The table holds calculated work function and density of states near the Fermi level of 9 films with (001) faces. Method: r2SCAN. Program: VASP. These calculations start from structures relaxed with another method, PBEsol.

| crystal | crystal structure | film | work function (eV) | DOS within 0.2 eV of the Fermi level (states/eV per atom) |
|---|---|---|---|---|
| NiSbS(001) | P2_13 | 11.7 Å | 4.753 | 0.386 |
| WMo(001) | P2_1/m | 15.4 Å | 4.320 | 0.600 |
| Hf2Au(001) | I4/mmm | 11.5 Å | 4.146 | 1.370 |
| PdSi(001) | P2_13 | 9.7 Å | 4.661 | 0.331 |
| TiAl2(001) | I4_1/amd | 12.1 Å | 4.352 | 0.437 |
| Ti2Zn(001) | – | 11 Å, Ti at the surface | 3.952 | 1.234 |
| Ta(001) | bcc | 11.5 Å | 3.847 | 0.921 |
| MgAl2Cu(001) | Cmcm | 7.1 Å | 4.079 | 0.488 |
| TiSiGe(001) | P2/c | 6.5 Å | 4.051 | 0.681 |

The work function is largest for NiSbS(001) (4.753 eV) and smallest for Ta(001) (3.847 eV). Sorted by work function, the crystals show a mostly falling density of states near the Fermi level. A crystal with a larger work function usually has a lower density of states near the Fermi level. Hf2Au(001) does not follow this. Its work function is larger than that of Ta(001), 4.146 eV against 3.847 eV. Yet its density of states near the Fermi level is higher: 1.370 states/eV per atom against 0.921 states/eV per atom.